### Worked example: maximum zone-centre phonon frequency without LO shift, lattice parameter a, formation energy and lattice parameter b of crystals of space group I222

Here 10 crystals of space group I222 are compared by their maximum zone-centre phonon frequency without LO shift, lattice parameter a, formation energy and lattice parameter b, each value calculated with PET-MAD-S 1.6 as implemented in UPET 0.3.1.

| crystal | max. phonon at Γ, no LO shift (cm⁻¹) | a (Å) | formation energy (eV/atom) | b (Å) |
|---|---|---|---|---|
| Na4TaSbAs4 | 259.10 | 6.8262 | −0.40 | 7.08 |
| Na4NbSbAs4 | 289.22 | 6.8388 | −0.42 | 7.00 |
| GaInSe2 | 255.25 | 6.5791 | −0.51 | 7.94 |
| SrAu2SiS4 | 492.57 | 6.3064 | −0.96 | 7.54 |
| GaInTe2 | 209.37 | 7.0045 | −0.32 | 8.37 |
| BaTiAg2Se4 | 323.87 | 6.8806 | −1.15 | 7.52 |
| Au2SiPbS4 | 482.00 | 6.2090 | −0.47 | 7.27 |
| Na4VSbAs4 | 340.05 | 6.5285 | −0.41 | 6.91 |
| CaAu2SiS4 | 496.58 | 6.2134 | −0.91 | 6.93 |
| GaInS2 | 359.99 | 6.3454 | −0.58 | 7.66 |

Of all entries, GaInTe2 shows the largest lattice parameter a (7.0045 Å), while Au2SiPbS4 shows the smallest (6.2090 Å). If the rows are compared pairwise, the one with the larger lattice parameter a usually has the lower maximum zone-centre phonon frequency without LO shift.

Against the tendency, BaTiAg2Se4 combines a larger lattice parameter a than GaInSe2 (6.8806 Å against 6.5791 Å) with a maximum zone-centre phonon frequency without LO shift that is higher (323.87 cm⁻¹ against 255.25 cm⁻¹). Moving one element down its group yields Na4VSbAs4 6.5285 Å, Na4NbSbAs4 6.8388 Å, Na4TaSbAs4 6.8262 Å, but the lattice parameter a does not rise or fall consistently along it.